Table of effective electron mass, minimum direct gap and effective hole mass for crystals of three elements

The table lists 6 crystals of three elements with their effective electron mass, minimum direct gap and effective hole mass. All values were calculated with PBE+D3(BJ) in GPAW. The crystal structures were relaxed beforehand with r2SCAN.

| crystal | electron mass (mₑ) | minimum direct gap (eV) | hole mass (mₑ) |
|---|---|---|---|
| In4BP5 (Cm) | 0.31 | 0.7 | 0.140 |
| LiAuCl2 (R-3m) | 0.35 | 1.5 | 0.933 |
| LiAgCl2 (R-3m) | 0.39 | 2.9 | 1.031 |
| LiCuCl2 (R-3m) | 0.38 | 2.1 | 1.869 |
| CdSnO3 (Pnma) | 0.16 | 1.0 | 1.897 |
| ZnBe2F6 (C222) | 0.75 | 6.0 | 3.724 |

As a rule, the minimum direct gap is larger where the effective electron mass is larger. The rule does not always hold. Compare In4BP5 and CdSnO3: effective electron mass 0.31 mₑ and 0.16 mₑ, minimum direct gap 0.7 eV and 1.0 eV. Here the crystal with the larger effective electron mass has the smaller minimum direct gap, against the trend. The minimum direct gap is largest for ZnBe2F6 (6.0 eV) and smallest for In4BP5 (0.7 eV).